**Minimum direct gaps of crystals of space group R3c that contain oxygen, calculated values**

For this sheet I ran LDA calculations in VASP on 8 crystals of space group R3c that contain oxygen. The table gives the resulting minimum direct gaps. All structures were first relaxed with PBE, and I used them as they were. Unlike the other columns, the mean atomic mass comes from the formula and not from any calculation.

```json
[
  {"crystal": "MgSiO3", "mean atomic mass (u)": 20, "minimum direct gap (eV)": 4.98},
  {"crystal": "ScAlO3", "mean atomic mass (u)": 24, "minimum direct gap (eV)": 4.68},
  {"crystal": "LiNbO3", "mean atomic mass (u)": 30, "minimum direct gap (eV)": 3.46},
  {"crystal": "LiTaO3", "mean atomic mass (u)": 47, "minimum direct gap (eV)": 3.60},
  {"crystal": "AlBiO3", "mean atomic mass (u)": 57, "minimum direct gap (eV)": 2.93},
  {"crystal": "ScBiO3", "mean atomic mass (u)": 60, "minimum direct gap (eV)": 3.13},
  {"crystal": "BiFeO3", "mean atomic mass (u)": 63, "minimum direct gap (eV)": 0.73},
  {"crystal": "LaBiO3", "mean atomic mass (u)": 79, "minimum direct gap (eV)": 3.19}
]
```

Crystals with a higher mean atomic mass mostly have a smaller minimum direct gap. I note an exception in LaBiO3 and AlBiO3: LaBiO3 has the higher mean atomic mass (79 u, against 57 u for AlBiO3), while its minimum direct gap of 3.19 eV is larger than the 2.93 eV of AlBiO3. The minimum direct gap is largest for MgSiO3, with 4.98 eV, and smallest for BiFeO3, with 0.73 eV. The mean minimum direct gap is 2.50 eV among the 4 crystals that contain bismuth and 4.18 eV among the others.